Gap between filled and empty levels and maximum atomic spin moment of point defects in crystals that contain indium

Here are gap between filled and empty levels and maximum atomic spin moment of 8 point defects in crystals that contain indium. Every number comes from a PBEsol+D3(BJ) calculation in SIESTA. All calculations use structures relaxed previously with PBEsol.

```
crystal     crystal structure                                                                   defect  gap between filled and empty levels (eV)  max. spin moment of an atom (μB)
AlInCdO4                   Cm  Cd vacancy, −1.6% biaxial strain in the (11-20) plane, cell of 27 atoms                                     0.000                               0.4
AlGaIn2O6               P-6m2                                             In vacancy, cell of 29 atoms                                     0.021                               0.4
AlInO3                    R32                                                N-doped, cell of 40 atoms                                     0.548                               0.7
Sr2In2O5                 Ima2                                                                     5% P                                     0.226                               0.5
GaInO3                    R32                                                N-doped, cell of 40 atoms                                     0.522                               0.7
GaIn4As2P3                R3m                         P-on-In antisite (site 1 of 4), cell of 30 atoms                                     0.000                               0.0
Zn3AlInO6                 R3m                               Zn vacancy (site 2 of 3), cell of 32 atoms                                     0.000                               0.4
Al2GaInO6                  Cm                               Al vacancy (6-fold site), cell of 29 atoms                                     0.000                               0.6
```

Crystals with a larger gap between filled and empty levels tend to have a larger maximum atomic spin moment as well, though not without exceptions. The In vacancy in AlGaIn2O6 goes against this: its gap between filled and empty levels is larger than that of the Al vacancy in Al2GaInO6 (0.021 eV against 0.000 eV), yet its maximum atomic spin moment is smaller (0.4 μB against 0.6 μB).